Crystals that contain gallium, with calculated effective hole mass and band gap

Listed below are 7 crystals that contain gallium together with their effective hole mass and band gap. The values come from PBEsol calculations performed in Quantum ESPRESSO 7.5. The mean atomic mass column follows from the formula of each crystal and is included for reference.

```
crystal,hole mass (mₑ),band gap (eV),mean atomic mass (u)
AlGa2Sb3 (Imm2),0.1,0.45,88.6
Al2GaAs3 (P3m1),0.2,1.05,58.1
Al3Ga2InAs3P3 (Cm),0.2,1.24,54.4
YAl4Ga3N8 (Cm),3.2,2.30,32.4
Al2GaN3 (C222),0.6,3.18,27.6
Al2Ga2SiO8 (Cm),3.6,3.38,26.9
GaAl3N4 (P3m1),0.7,3.28,25.8
```

- The band gaps range from 0.45 eV for AlGa2Sb3 to 3.38 eV for Al2Ga2SiO8.
- In general, the band gap falls as the mean atomic mass rises, though not in every case.
- Al2Ga2SiO8 and GaAl3N4 run counter to this tendency. Al2Ga2SiO8 has the higher mean atomic mass of the two, 26.9 u against 25.8 u, but a larger band gap, 3.38 eV against 3.28 eV.
- A mean band gap of 2.92 eV is found for the 3 crystals that contain nitrogen, against 1.53 eV for all other entries.